The table lists maximum zone-centre phonon frequency without LO shift and mean nearest-neighbour distance for 7 crystals that contain bromine, calculated with rev-vdW-DF2 in Quantum ESPRESSO 7.5.

| crystal | structure | max. phonon at Γ, no LO shift (cm⁻¹) | mean nearest-neighbour distance (Å) |
|---|---|---|---|
| HgBr2 | Cmc2_1 | 228 | 2.511 |
| Ga2AsBr | R3m | 266 | 2.562 |
| LiBr | I4/mmm | 257 | 2.617 |
| InBr | Cmcm | 93 | 3.032 |
| PbBr2 | Cmce | 143 | 3.046 |
| PbBr2 | P6_3mc | 143 | 3.058 |
| PbIBr | P3m1 | 117 | 3.122 |

A higher maximum zone-centre phonon frequency without LO shift mostly comes with a smaller mean nearest-neighbour distance. Compare PbBr2 (P6_3mc) with InBr: the maximum zone-centre phonon frequency without LO shift of PbBr2 (P6_3mc) is higher at 143 cm⁻¹ (against 93 cm⁻¹), but its mean nearest-neighbour distance of 3.058 Å is larger than the 3.032 Å of InBr. Crystals that contain lead (3 in the table) average 134 cm⁻¹ in maximum zone-centre phonon frequency without LO shift, against 211 cm⁻¹ for the others.